### Computed density of states near the Fermi level, work function and maximum atomic spin moment of selected films that contain cobalt

Values of density of states near the Fermi level, work function and maximum atomic spin moment were computed with PBEsol in GPAW 26.7.0 for 10 films that contain cobalt. They are listed below.

| crystal | crystal structure | film | DOS within 0.2 eV of the Fermi level (states/eV per atom) | work function (eV) | max. spin moment of an atom (μB) |
|---|---|---|---|---|---|
| TiCo3(111) | Cu3Au type | 4.1 Å | 1.2 | 4.670 | 1.21 |
| AlCo2Ru(110) | – | 8 Å, Ru at the surface | 1.1 | 5.340 | 1.26 |
| CoRu(0001) | – | 8 Å, Co at the surface | 1.3 | 4.784 | 1.60 |
| CoNi4(001) | C2/m | 10.5 Å | 1.5 | 4.717 | 1.72 |
| Co2Ir3(001) | – | 10 Å, Co at the surface | 1.3 | 4.515 | 1.79 |
| AlCo2Ir(010) | Immm | 6.1 Å | 1.0 | 4.983 | 1.80 |
| Co2Pd(110) | – | 7 Å, Pd at the surface | 1.1 | 4.931 | 1.92 |
| FeCoB2(010) | – | 8 Å, Fe at the surface | 0.8 | 4.788 | 1.94 |
| FeCo(010) | – | 12 Å, Fe at the surface | 1.0 | 5.061 | 2.77 |
| FeCo2Pt(110) | Pmmm | 8.4 Å | 1.0 | 5.217 | 2.79 |

CoNi4(001) has the highest density of states near the Fermi level (1.5 states/eV per atom) and FeCoB2(010) the lowest (0.8 states/eV per atom). For most crystals in the table, a higher density of states near the Fermi level corresponds to a smaller maximum atomic spin moment. CoNi4(001) has a higher density of states near the Fermi level than TiCo3(111) (1.5 states/eV per atom against 1.2 states/eV per atom), but its maximum atomic spin moment is larger (1.72 μB against 1.21 μB). Separating the 3 crystals that contain iron from the others gives mean densities of states near the Fermi level of 0.9 states/eV per atom and 1.2 states/eV per atom, respectively.